# Computed mean nearest-neighbour distance, elastic constant C44 and Poisson's ratio for a set of crystals of two elements

This table shows the mean nearest-neighbour distance, elastic constant C44 and Poisson's ratio of 12 crystals of two elements. None of the values is measured: all were calculated in SevenNet with SevenNet-l3i5.

```
crystal,structure,mean nearest-neighbour distance (Å),C44 (GPa),Poisson's ratio
SiC,zinc blende,1.897,175.99,0.2378
CoNi4,I4/m,2.476,139.35,0.3094
AlN,wurtzite,1.901,109.88,0.2567
TaCo3,Cu3Au type,2.575,88.48,0.3612
RuSi,CsCl type,2.546,65.52,0.3820
Ti3Co5,Im-3m,2.517,63.20,0.3907
LiPd,CsCl type,2.600,47.14,0.3540
AlMo3,Fm-3m,2.721,35.40,0.4266
MgAg,CsCl type,2.889,23.94,0.4013
IrPb,P6/mmm,2.857,16.55,0.3880
Ag2Au7,P-31m,2.919,9.79,0.4449
Ca3Ga,Fm-3m,3.391,7.00,0.4376
```

Crystals with a higher elastic constant C44 tend to have a smaller mean nearest-neighbour distance. TaCo3 and Ti3Co5 are one example that goes against this tendency. TaCo3 has the higher elastic constant C44 (88.48 GPa against 63.20 GPa), but its mean nearest-neighbour distance is larger: 2.575 Å against 2.517 Å. The elastic constant C44 of SiC, 175.99 GPa, is the highest in the table, while that of Ca3Ga, 7.00 GPa, is the lowest.